### Band gaps of crystals of space group C2

Calculated with PBE+D3 in VASP: band gaps of 11 crystals of space group C2. These calculations used structures already relaxed with PBEsol. The formula alone gives the mean atomic mass. It is not an output of the calculations.

```
crystal	band gap (eV)	mean atomic mass (u)
Sn9Pb	0.00	127.6
In9Pb	0.00	124.1
Al3Ga2Sb5	0.90	82.9
Al3Ga2As5	1.40	59.5
La4SeSO12	3.71	47.7
Si9Pb	0.00	46.0
Ge3SnO8	2.84	38.7
Al3Ga2P5	1.60	37.5
Si2GeSnO8	3.45	31.3
Si3SnO8	3.58	27.6
Si2GeO6	4.75	25.0
```

Al3Ga2P5 1.60 eV, Al3Ga2As5 1.40 eV, Al3Ga2Sb5 0.90 eV. Down the group, the band gap falls at each step. Mean atomic mass and band gap tend to move in opposite directions. A higher mean atomic mass usually comes with a smaller band gap. La4SeSO12 and Al3Ga2P5 go against this. La4SeSO12 has the higher mean atomic mass (47.7 u against 37.5 u), yet its band gap is larger: 3.71 eV against 1.60 eV. Averaged over the 5 crystals that contain oxygen, the band gap comes to 3.67 eV. Over the others it comes to 0.65 eV.